# Computed mean nearest-neighbour distance and surface energy for films that contain tellurium

The mean nearest-neighbour distance and surface energy of 12 films that contain tellurium fill the table below. None of these numbers is measured. SIESTA computes them all with WC.

| crystal | crystal structure | film | mean nearest-neighbour distance (Å) | surface energy (J/m²) |
|---|---|---|---|---|
| Zn2TeS(11-20) | R3m | 6.1 Å | 2.39 | 0.38 |
| NiTe(10-10) | NiAs type | 3.4 Å | 2.60 | 0.78 |
| Cu2SnTe3(010) | Imm2 | 6.4 Å | 2.57 | 0.41 |
| CdSn2Te3(10-10) | P-3m1 | 7.8 Å | 2.92 | 0.45 |
| ZnSnTeC(11-20) | R3m | 3.8 Å | 2.16 | 0.52 |
| AgInTe2(11-20) | R3m | 9.3 Å | 2.76 | 0.22 |
| GeSnTe2(110) | P4/mmm | 12.2 Å | 2.89 | 0.24 |
| PbTe(001) | rock salt | 12.9 Å | 3.09 | 0.26 |
| ZnCdTeSe(11-20) | R3m | 4.4 Å | 2.51 | 0.33 |
| SnPbTeS(11-20) | R3m | 6.5 Å | 2.76 | 0.50 |
| SrTe(110) | rock salt | 11.9 Å | 3.24 | 0.71 |
| Ge4SnTe4S(11-20) | R3m | 8.4 Å | 2.73 | 0.35 |

The mean nearest-neighbour distance and the surface energy show no clear relation in this table. No crystal here has a surface energy above that of NiTe(10-10), 0.78 J/m², and none falls below that of AgInTe2(11-20), 0.22 J/m².